Below are calculated values for 10 crystals of space group R-3m. The table gives the mean nearest-neighbour distance and minimum direct gap, computed with PBEsol in VASP. The mean atomic mass is not a result of the calculations. It follows from the formula.

| crystal | mean atomic mass (u) | mean nearest-neighbour distance (Å) | minimum direct gap (eV) |
|---|---|---|---|
| Cs4AsF | 104 | 3.1053 | 0.5 |
| Sr2TeS | 84 | 3.0987 | 2.1 |
| Pb5TeSe4 | 148 | 3.0695 | 0.3 |
| Ca2TeSe | 72 | 3.0114 | 2.3 |
| CsLuS2 | 93 | 2.8731 | 2.6 |
| SrCa4S5 | 41 | 2.8432 | 2.9 |
| LiGaS2 | 35 | 2.4916 | 1.5 |
| LaCdPO | 75 | 2.4391 | 1.4 |
| CsAgH2 | 61 | 2.4055 | 0.5 |
| Sc2AlGa2N5 | 33 | 2.1290 | 1.8 |

At the top of the range in mean nearest-neighbour distance is Cs4AsF, with 3.1053 Å. At the bottom is Sc2AlGa2N5, with 2.1290 Å. Crystals with a larger mean nearest-neighbour distance mostly have a higher mean atomic mass as well.

SrCa4S5 and LaCdPO break the tendency. With 2.8432 Å, SrCa4S5 has a larger mean nearest-neighbour distance than LaCdPO, which has 2.4391 Å. Yet the mean atomic mass of SrCa4S5, 41 u, is lower than that of LaCdPO, 75 u. LiGaS2 and CsAgH2 form one more exception. The mean nearest-neighbour distance is larger for LiGaS2 (2.4916 Å) than for CsAgH2 (2.4055 Å). The mean atomic mass, however, is lower for LiGaS2. It is 35 u, compared with 61 u for CsAgH2.